Calculated mean nearest-neighbour distance and density of crystals that contain cobalt

The following table summarises mean nearest-neighbour distance and density for 16 crystals that contain cobalt. The values were computed in VASP 6.6.1 at the r2SCAN level.

```
crystal              mean nearest-neighbour distance (Å)  density (g/cm³)
NbCo6W (P4/mmm)                                     2.51           11.402
Ta9Co2S6 (P-62m)                                    2.45           10.636
Lu2Co3Ru3B4 (Cmmm)                                  2.24           10.273
Lu2Co5RuB4 (Cmmm)                                   2.19           10.055
CoPdPtSi3 (P4mm)                                    2.52            9.560
CoNiCu2 (Pmm2)                                      2.47            9.193
Lu4CoSn8 (Pmm2)                                     2.88            9.131
Co4Cu3PtO8 (R-3m)                                   1.89            7.837
Ti2CoPd (Pmma)                                      2.54            7.593
CoSe2 (Pa-3)                                        2.40            7.382
YGa5Co (P4/mmm)                                     2.59            6.969
Co3Pt2Si10 (I4/mmm)                                 2.32            6.835
Ti7CoCu8 (Pmm2)                                     2.53            6.816
CoAsS (Pmn2_1)                                      2.27            6.261
Zn2Co3O8 (P6_3mc)                                   1.87            5.676
CoNi3Si8 (Cmmm)                                     2.30            4.992
```

No clear relation between the density and the mean nearest-neighbour distance is found in this table. Values of the mean nearest-neighbour distance range from 1.87 Å for Zn2Co3O8 to 2.88 Å for Lu4CoSn8.